The formation energy, effective hole mass and mean nearest-neighbour distance of crystals that contain sulfur

This table holds calculated values, not measured ones: the formation energy, effective hole mass and mean nearest-neighbour distance of 15 crystals that contain sulfur, obtained with r2SCAN+D4 in VASP.

| crystal | formation energy (eV/atom) | hole mass (mₑ) | mean nearest-neighbour distance (Å) |
|---|---|---|---|
| Mg3Bi2S2Cl8 (C2/m) | -1.412 | 2.5 | 2.5782 |
| Si2Te3S (Cm) | -0.218 | 1.4 | 2.3345 |
| SiTeS (Ima2) | -0.401 | 1.0 | 2.2656 |
| Bi4SeS3Cl4 (Pm) | -0.828 | 0.9 | 2.7345 |
| InBiS3 (R3m) | -0.625 | 0.8 | 2.6609 |
| Be4CdSe2S3 (R3m) | -0.978 | 0.7 | 2.1785 |
| Mg4CdSe2S3 (R3m) | -1.436 | 0.7 | 2.4781 |
| Si2SeS3 (P-3m1) | -0.618 | 0.5 | 2.3297 |
| Zn4CdSe2S3 (R3m) | -0.889 | 0.4 | 2.3738 |
| GaInS2 (P6_3mc) | -0.744 | 0.4 | 2.4290 |
| Si4Se7S (P3m1) | -0.423 | 0.4 | 2.4136 |
| Sb2TeSeS (Pm) | -0.237 | 0.3 | 2.8180 |
| In4Se3S (P3m1) | -0.684 | 0.3 | 2.6157 |
| ZnHgS2 (P-4m2) | -0.610 | 0.3 | 2.3921 |
| CdHgS2 (P-4m2) | -0.526 | 0.2 | 2.5439 |

The formation energy and the effective hole mass do not appear to be related in any clear way here. I find the highest formation energy for Si2Te3S, -0.218 eV/atom, and the lowest for Mg4CdSe2S3, -1.436 eV/atom. Averaged over the 3 crystals that contain tellurium, the formation energy is -0.285 eV/atom, compared with -0.814 eV/atom for the remaining crystals. I find almost the same formation energy for Mg3Bi2S2Cl8 and Mg4CdSe2S3, -1.412 eV/atom against -1.436 eV/atom, while the effective hole mass differs clearly: 2.5 mₑ against 0.7 mₑ. These calculations cannot tell us whether every one of these crystals can actually be made. Some are known only on paper.